**Calculated band gap and lattice parameter c of crystals of space group Cc that contain nitrogen**

The 10 crystals of space group Cc that contain nitrogen below are listed with their band gap and lattice parameter c, computed by r2SCAN in the unnamed code.

| crystal | band gap (eV) | c (Å) |
|---|---|---|
| HfSiN2O | 4.16 | 5.3412 |
| Si3Ge3N8 | 3.90 | 5.7750 |
| Ge2SiN4 | 3.17 | 5.7810 |
| TiGeN2O | 2.97 | 5.2408 |
| Hf3Ge3N8 | 2.88 | 6.4214 |
| TiSiN2O | 2.84 | 5.0804 |
| SiSnN2O | 2.83 | 5.2113 |
| HfSi2N4 | 2.37 | 5.6902 |
| Ge3Sn3N8 | 1.59 | 6.2732 |
| LaPd3I2N2 | 0.00 | 5.8521 |

No trend linking lattice parameter c to band gap is evident in the data. For the 6 members that contain silicon, the mean band gap is 3.21 eV. For all other members it is 1.86 eV. The band gap is largest for HfSiN2O and smallest for LaPd3I2N2, at 4.16 eV and 0.00 eV respectively.